Using the unnamed code at the PBEsol level, the maximum shift of a host atom, defect formation energy and outward shift of the neighbours were computed for 8 silver vacancies in crystals that contain sulfur, and the table below reports them.

```
crystal     crystal structure                                                               defect  max. shift of a host atom (Å)  defect formation energy (eV)  mean outward shift of neighbours (Å)
Ag10SbPS8                  Cm                           Ag vacancy (site 3 of 6), cell of 39 atoms                           0.80                         0.234                                  −0.1
AgHgAsS3                   Cc                                         Ag vacancy, cell of 35 atoms                           0.57                         0.963                                   0.1
Ga2Ag2Te3S                 C2                                         Ag vacancy, cell of 31 atoms                           0.29                         0.585                                  −0.2
InAgS2                   Fdd2  Ag vacancy, −1% biaxial strain in the (110) plane, cell of 31 atoms                           0.19                         1.005                                  −0.2
Ag4Bi4Se7S                R3m                  Ag vacancy (next to 1 S and 5 Se), cell of 31 atoms                           0.17                         0.132                                   0.1
In2CuAgS4               P-4m2                                         Ag vacancy, cell of 31 atoms                           0.17                         0.591                                  −0.2
ScZrAgS4                 Imma                                         Ag vacancy, cell of 27 atoms                           0.09                         1.060                                   0.0
TaAgS3                   Cmcm                                         Ag vacancy, cell of 29 atoms                           0.07                         0.531                                   0.0
```

The outward shift of the neighbours gives little indication of the maximum shift of a host atom here, since the two do not follow each other in any clear way. Looking at the maximum shift of a host atom column, the Ag vacancy in Ag10SbPS8 stands at the top with 0.80 Å, whereas the Ag vacancy in TaAgS3, at 0.07 Å, has the smallest maximum shift of a host atom of the table. All defects are treated as neutral, with energies given for atoms exchanged with the pure elements.